We computed the surface energy, ionisation energy and minimum direct gap of 9 films that contain zinc at the r2SCAN+D3(BJ) level in the unnamed code, and the table gathers the values.

| crystal | crystal structure | film | surface energy (J/m²) | ionisation energy (eV) | minimum direct gap (eV) |
|---|---|---|---|---|---|
| ZnCN2(110) | I-42d | 9.3 Å | 0.51 | 6.3 | 3.984 |
| Zn2BeTeSe2(11-20) | P3m1 | 4.0 Å | 0.46 | 6.0 | 3.173 |
| ZnAlInO4(11-20) | R3m | 8.2 Å | 1.50 | 6.2 | 2.326 |
| Zn4CdTe4Se(100) | Imm2 | 6.4 Å | 0.47 | 5.5 | 2.147 |
| ZnP2(100) | Pna2_1 | 13.8 Å | 0.80 | 5.2 | 1.884 |
| LiZnP(110) | half-Heusler | 10.2 Å | 0.92 | 4.2 | 1.710 |
| ZnSiN2(11-20) | P3m1 | 10.7 Å | 1.41 | 5.1 | 1.332 |
| MgZn2N2(11-20) | P-3m1 | 6.6 Å | 1.72 | 4.6 | 1.182 |
| MgZnO2(010) | C2/m | 4.5 Å | 2.47 | 4.5 | 0.669 |

- At the top end of the minimum direct gap values sits ZnCN2(110) with 3.984 eV. At the bottom end is MgZnO2(010) with 0.669 eV.
- The minimum direct gap and the ionisation energy largely go together in this set: a larger minimum direct gap usually comes with a higher ionisation energy.
- One exception is given by LiZnP(110) and MgZn2N2(11-20): the minimum direct gap is larger for LiZnP(110) (1.710 eV) than for MgZn2N2(11-20) (1.182 eV), while the ionisation energy is lower for LiZnP(110) (4.2 eV) than for MgZn2N2(11-20) (4.6 eV).